# Static permittivity, density, electronic permittivity and volume per atom of selected crystals of space group C2/c

For 6 crystals of space group C2/c, the static permittivity, density, electronic permittivity and volume per atom given below were computed with Quantum ESPRESSO at the PBE level.

```
crystal	static relative permittivity	density (g/cm³)	electronic relative permittivity	volume per atom (Å³)
BaS2	10.5	3.702	5.02	30.1
MgSiO3	7.1	2.982	2.79	11.2
NaMgBO3	8.7	2.849	2.74	10.3
Na4B2O5	7.2	2.457	2.44	11.9
K2CO3	8.3	2.339	2.31	16.4
SiO2	4.1	2.145	2.21	15.5
```

Ordering the crystals by electronic permittivity yields exactly the same sequence as ordering them by density, without exception. Of all entries, BaS2 shows the highest density, 3.702 g/cm³, whereas the density of SiO2, 2.145 g/cm³, is the lowest.